Here 8 silicon-doped crystals that contain carbon are set side by side by their distance to the site's neighbours, change in volume per atom, density of states near the Fermi level and substitution energy. Every value was computed with r2SCAN using VASP.

```
crystal    crystal structure                      defect  mean distance to neighbours (Å)  change in volume (%)  DOS within 0.4 eV of the Fermi level (states/eV per atom)  substitution energy (eV)
Hf2TiCN2                P3m1  Si-doped, cell of 24 atoms                             2.41                   4.8                                                       0.28                     3.989
Y2H2C                  P-3m1  Si-doped, cell of 30 atoms                             2.73                   4.2                                                       0.18                     1.065
Zr2HfCN2               P-3m1  Si-doped, cell of 24 atoms                             2.46                   4.2                                                       0.29                     3.935
ZrTiCN                   R3m  Si-doped, cell of 28 atoms                             2.44                   4.0                                                       0.31                     3.618
Hf2Ti2CN3             P4/mmm  Si-doped, cell of 32 atoms                             2.38                   3.4                                                       0.37                     4.020
Hf3TiC4                Pm-3m  Si-doped, cell of 32 atoms                             2.45                   3.0                                                       0.14                     3.106
HfNbC2                 P-6m2  Si-doped, cell of 36 atoms                             2.48                   2.9                                                       0.36                     1.859
TiNbAlC                P-6m2  Si-doped, cell of 32 atoms                             2.94                  −0.8                                                       0.36                     0.150
```

Of all the crystals listed, Si-doped Hf2Ti2CN3 has the highest substitution energy, namely 4.020 eV, and Si-doped TiNbAlC the lowest, namely 0.150 eV. In most cases, the crystals with the higher substitution energy turn out to be the ones with the smaller distance to the site's neighbours. Not every crystal follows suit. Although Si-doped Zr2HfCN2 exceeds Si-doped ZrTiCN in substitution energy, with 3.935 eV against 3.618 eV, its distance to the site's neighbours of 2.46 Å is larger than that of Si-doped ZrTiCN, which is 2.44 Å. The defects considered here are neutral, and their energies refer to atoms exchanged with the pure elements.